**Table of minimum direct gap, electronic permittivity and volume per atom for a set of crystals of two elements**

This table brings together the minimum direct gap, electronic permittivity and volume per atom of 9 crystals of two elements. The numbers come from calculations with PBE+D3(BJ) in Quantum ESPRESSO. Unlike the other columns, the mean atomic mass is taken straight from the formula.

| crystal | structure | mean atomic mass (u) | minimum direct gap (eV) | electronic relative permittivity | volume per atom (Å³) |
|---|---|---|---|---|---|
| AlN | zinc blende | 20 | 4.124 | 4.6 | 10.473 |
| AlSb | zinc blende | 74 | 1.541 | 11.7 | 29.016 |
| MgTe | zinc blende | 76 | 2.530 | 5.6 | 32.939 |
| HC | P-3m1 | 7 | 3.770 | 3.5 | 6.327 |
| AlAs | zinc blende | 51 | 1.993 | 9.4 | 22.789 |
| Rb2S | antifluorite | 68 | 2.470 | 3.2 | 38.134 |
| AlF3 | ReO3 type | 21 | 8.488 | 1.9 | 11.843 |
| CaF2 | fluorite | 26 | 7.530 | 2.3 | 13.615 |
| AlP | zinc blende | 29 | 3.320 | 8.1 | 20.234 |

Among these crystals, AlSb has the highest electronic permittivity, at 11.7, while AlF3 has the lowest electronic permittivity, at 1.9. Crystals with a higher electronic permittivity mostly have a smaller minimum direct gap, though the trend is not strict. Compare AlN with Rb2S: the electronic permittivity is higher for AlN (4.6 against 3.2), while the minimum direct gap is larger (4.124 eV against 2.470 eV). The mean electronic permittivity is 7.1 among the 5 crystals that contain aluminium and 3.6 among the rest.